Calculated elastic constant C12, mean nearest-neighbour distance and elastic constant C11 for crystals that contain antimony

The table lists elastic constant C12, mean nearest-neighbour distance and elastic constant C11 for 12 crystals that contain antimony, calculated with PBEsol in VASP 6.6.1.

```
crystal     structure  C12 (GPa)  mean nearest-neighbour distance (Å)  C11 (GPa)
Ba2SbI           P3m1       13.1                               3.4230         30
YbZn2Sb2        P-3m1       44.7                               2.7597         94
BaAgSb       P6_3/mmc       36.4                               3.0423        104
AlGa3Sb3As        R3m       34.5                               2.5780        106
AlInSbP         P-4m2       27.4                               2.5412        107
Al2GaSb2P        P3m1       38.3                               2.5096        110
AlIn2SbP2       I-4m2       30.5                               2.5255        112
Al2GaSbAs2      I-4m2       25.2                               2.5071        118
Al4SbAs3          R3m       41.5                               2.4821        120
Al2BSbAs2       I-4m2       30.8                               2.3601        134
InBSbN            R3m       66.6                               1.8873        176
GaB2SbP2         P3m1       55.6                               2.1118        214
```

- Of all entries, Ba2SbI reaches the largest mean nearest-neighbour distance (3.4230 Å), while InBSbN has the smallest (1.8873 Å).
- A larger mean nearest-neighbour distance tends to go with a lower elastic constant C11 in this set.
- Counterexample: BaAgSb, mean nearest-neighbour distance 3.0423 Å, elastic constant C11 104 GPa, against YbZn2Sb2, mean nearest-neighbour distance 2.7597 Å, elastic constant C11 94 GPa. The mean nearest-neighbour distance is larger for BaAgSb, the elastic constant C11 higher.